Calculations with PBE0 in VASP give the minimum direct gaps for the 6 crystals that contain hafnium in the table below. Before these calculations, the structures were relaxed with a different method, PBEsol. The mean atomic mass is not a result of the calculations. It follows directly from the formula of each crystal.

```
crystal                    mean atomic mass (u)  minimum direct gap (eV)
CaHfO3 (cubic perovskite)                 53.31                      6.5
Hf3N4 (I-43d)                             84.50                      3.7
SrCaHf2O6 (Fm-3m)                         58.07                      6.1
Hf3SiO8 (Cmmm)                            57.63                      5.2
HfTiPb2O6 (Amm2)                          73.68                      4.1
Mg3Hf2O7 (Cmc2_1)                         45.16                      6.9
```

In most of the table, the minimum direct gap falls as the mean atomic mass rises, so that a higher mean atomic mass tends to come with a smaller minimum direct gap. One exception: SrCaHf2O6 has a higher mean atomic mass than Hf3SiO8 (58.07 u against 57.63 u), while its minimum direct gap is larger (6.1 eV against 5.2 eV). The minimum direct gap is largest for Mg3Hf2O7, at 6.9 eV, and smallest for Hf3N4, at 3.7 eV.